**Formation energy, Debye temperature and Young's modulus across crystals that contain tin**

We ran PBEsol calculations in the unnamed plane-wave code on 11 crystals that contain tin, and the table shows the resulting formation energy, Debye temperature and Young's modulus.

| crystal | structure | formation energy (eV/atom) | elastic Debye temperature (K) | Young's modulus (GPa) |
|---|---|---|---|---|
| SiSn | Pmm2 | 0.15 | 285.1 | 77.28 |
| GeSn2N4 | P2_1/m | 0.13 | 362.7 | 111.90 |
| SiGeSn4N8 | Pm | -0.02 | 377.0 | 113.92 |
| CaRu4Sn6 | I-42m | -0.29 | 311.7 | 145.14 |
| SnPb6S7 | R-3m | -0.55 | 238.3 | 83.92 |
| HfSnS4 | I-4 | -0.74 | 136.8 | 16.61 |
| Ba2SnAs2 | Cmc2_1 | -0.92 | 190.6 | 48.09 |
| MgZnSn2O6 | R3 | -1.87 | 475.4 | 167.64 |
| Mg3ZnSn2O8 | R-3m | -2.10 | 507.1 | 162.69 |
| Sc2Sn2O7 | C2/m | -2.44 | 402.3 | 106.41 |
| Al2SnO5 | Cmcm | -2.50 | 617.5 | 211.23 |

- The highest Young's modulus in the table belongs to Al2SnO5 (211.23 GPa), and the lowest to HfSnS4 (16.61 GPa).
- The Debye temperature and the Young's modulus broadly move together here, with a higher Debye temperature typically paired with a higher Young's modulus.
- One exception to this is Sc2Sn2O7, which has a higher Debye temperature than CaRu4Sn6 (402.3 K against 311.7 K), yet its Young's modulus of 106.41 GPa is lower than the 145.14 GPa of CaRu4Sn6.
- The 4 crystals that contain oxygen have a mean Young's modulus of 161.99 GPa, while the others average 85.27 GPa.